## Calculated maximum gap near the Fermi level, substitution energy and change in volume per atom of point defects in crystals that contain iodine

This table covers 8 point defects in crystals that contain iodine. For each crystal it gives the maximum gap near the Fermi level, substitution energy and change in volume per atom. The values come from calculations with PBEsol in VASP 6.6.1.

\begin{tabular}{lrrrrr}
\hline
crystal & crystal structure & defect & max. gap near the Fermi level (eV) & substitution energy (eV) & change in volume (\%) \\
\hline
KNaI2 & R-3m & Cl-doped, cell of 28 atoms & 3.67 & -0.6 & -2.238 \\
CuI & zinc blende & Br-doped, cell of 32 atoms & 1.13 & 0.0 & -1.097 \\
Ag5IO6 & R-3c & Cu-doped, cell of 24 atoms & 0.24 & 0.0 & 0.536 \\
NaI & I4/mmm & Sr-doped, −1.2\% biaxial strain in the (001) plane, cell of 32 atoms & 3.56 & 0.8 & 2.427 \\
AgI & wurtzite & Se-doped, cell of 36 atoms & 1.12 & 1.2 & -1.754 \\
RbKIBr & P4/mmm & Se-doped, cell of 32 atoms & 3.21 & 2.7 & -1.067 \\
BaSrI2F2 & P2\_1/m & O-doped, cell of 24 atoms & 2.89 & 3.8 & -1.032 \\
LiIO3 & P6\_3 & Pb-doped, cell of 30 atoms & 2.13 & 4.5 & 11.722 \\
\hline
\end{tabular}

No crystal in the table has a maximum gap near the Fermi level above that of Cl-doped KNaI2, which is 3.67 eV. No crystal has one below that of Cu-doped Ag5IO6, which is 0.24 eV. There is no clear link between the change in volume per atom and the maximum gap near the Fermi level in this set. We consider neutral defects only. The defect energies refer to exchange of atoms with the pure elements.